Data set: densities of states near the Fermi level of crystals that contain hafnium

We calculate the densities of states near the Fermi level of 14 crystals that contain hafnium with PBE, running CP2K, and collect the results in this table. The crystal structures come from an earlier relaxation with PBEsol. Unlike the other columns, the mean atomic mass follows from the formula rather than from the calculations.

```
crystal	structure	DOS within 0.2 eV of the Fermi level (states/eV per atom)	mean atomic mass (u)
Hf3Ge	Pm-3n	1.12	152.03
HfSn2	P6_222	0.40	138.64
HfNb2	P-3m1	1.49	121.43
HfTa3C4	I4/mmm	0.28	96.17
Hf2CN	P4/mmm	0.21	95.75
Hf4VC5	R-3m	0.27	82.50
Zr2HfRuN2	Amm2	0.67	81.67
HfTaNbC3	Imm2	0.29	81.40
HfNbC2	P-6m2	0.66	73.85
HfVNiSi2	I-4m2	0.92	68.86
Zr2HfCN2	I4/mmm	0.25	66.83
Zr3HfTiN5	Cm	0.36	57.01
HfSi3Ge2C2	Amm2	0.21	54.00
HfV3CN3	P4mm	0.77	48.17
```

For the 8 crystals that contain carbon, the density of states near the Fermi level averages 0.37 states/eV per atom, compared with 0.83 states/eV per atom for the rest. In these data, the density of states near the Fermi level does not follow the mean atomic mass in any clear way.